# Table of density, formation energy and mean nearest-neighbour distance for crystals that contain manganese

Below are 12 crystals that contain manganese with their density, formation energy and mean nearest-neighbour distance. The values come from calculations with PBEsol, run in VASP 6.6.1.

| crystal | structure | density (g/cm³) | formation energy (eV/atom) | mean nearest-neighbour distance (Å) |
|---|---|---|---|---|
| MnFePd9Pt | P3m1 | 12.2 | -0.1007 | 2.691 |
| Mn2GaAu | P4/mmm | 10.8 | -0.0142 | 2.668 |
| MnMo | CsCl type | 9.7 | 0.1301 | 2.558 |
| MnFeMo2 | P4/mmm | 9.7 | 0.1508 | 2.566 |
| MnNi6Sn | P4/mmm | 9.4 | -0.1432 | 2.488 |
| MnIrB2P2 | P1 | 8.1 | -0.1316 | 2.011 |
| Mn3Co2NiGe6 | Cmmm | 7.7 | -0.2382 | 2.430 |
| YbMn2Sb2 | P-3m1 | 7.4 | -0.2414 | 2.700 |
| BaSrTiMnO6 | Pmmm | 6.0 | -2.7866 | 2.087 |
| V2MnCuSe7 | C2 | 5.2 | -0.2899 | 2.359 |
| Sc12MnCoTe4 | P-62m | 5.1 | -0.6723 | 2.796 |
| ScMn3S4 | R-3m | 4.3 | -0.8742 | 2.534 |

Knowing the formation energy does not help to predict the mean nearest-neighbour distance in this set.